Calculated minimum direct gap and mean nearest-neighbour distance for films that contain indium

The table below lists the minimum direct gap and mean nearest-neighbour distance of 13 films that contain indium. All values were calculated with PBE in the unnamed plane-wave code.

```json
[
  {"crystal": "MgAlInO4(11-20)", "crystal structure": "R3m", "film": "5.0 Å", "minimum direct gap (eV)": 1.647, "mean nearest-neighbour distance (Å)": 1.914},
  {"crystal": "ZnAlInO4(11-20)", "crystal structure": "R3m", "film": "6.6 Å", "minimum direct gap (eV)": 1.804, "mean nearest-neighbour distance (Å)": 1.917},
  {"crystal": "ScAlIn2N4(010)", "crystal structure": "Cm", "film": "6.9 Å", "minimum direct gap (eV)": 1.244, "mean nearest-neighbour distance (Å)": 1.967},
  {"crystal": "GaInN2(11-20)", "crystal structure": "R3m", "film": "8.5 Å", "minimum direct gap (eV)": 0.608, "mean nearest-neighbour distance (Å)": 1.977},
  {"crystal": "InB3Sb2P2(11-20)", "crystal structure": "R3m", "film": "3.7 Å", "minimum direct gap (eV)": 1.234, "mean nearest-neighbour distance (Å)": 2.080},
  {"crystal": "GaInAsN(11-20)", "crystal structure": "R3m", "film": "5.7 Å", "minimum direct gap (eV)": 0.616, "mean nearest-neighbour distance (Å)": 2.102},
  {"crystal": "AlGaIn3As3N2(010)", "crystal structure": "Cm", "film": "3.9 Å", "minimum direct gap (eV)": 1.986, "mean nearest-neighbour distance (Å)": 2.127},
  {"crystal": "Sc3In2N5(001)", "crystal structure": "–", "film": "11 Å, In at the surface", "minimum direct gap (eV)": 0.395, "mean nearest-neighbour distance (Å)": 2.248},
  {"crystal": "Ga5In10As11N4(11-20)", "crystal structure": "–", "film": "11 Å, N at the surface", "minimum direct gap (eV)": 0.162, "mean nearest-neighbour distance (Å)": 2.345},
  {"crystal": "In4P3N(11-20)", "crystal structure": "R3m", "film": "6.1 Å", "minimum direct gap (eV)": 0.711, "mean nearest-neighbour distance (Å)": 2.397},
  {"crystal": "AlGaInBSb4(010)", "crystal structure": "Cm", "film": "10.7 Å", "minimum direct gap (eV)": 0.691, "mean nearest-neighbour distance (Å)": 2.499},
  {"crystal": "InP(110)", "crystal structure": "zinc blende", "film": "4.2 Å", "minimum direct gap (eV)": 1.827, "mean nearest-neighbour distance (Å)": 2.510},
  {"crystal": "In4SbAs3(11-20)", "crystal structure": "P3m1", "film": "8.9 Å", "minimum direct gap (eV)": 0.908, "mean nearest-neighbour distance (Å)": 2.675}
]
```

Knowing the minimum direct gap of a crystal here tells one little about its mean nearest-neighbour distance. Averaged over the 5 crystals that contain aluminium, the minimum direct gap is 1.474 eV, compared with 0.808 eV for the rest.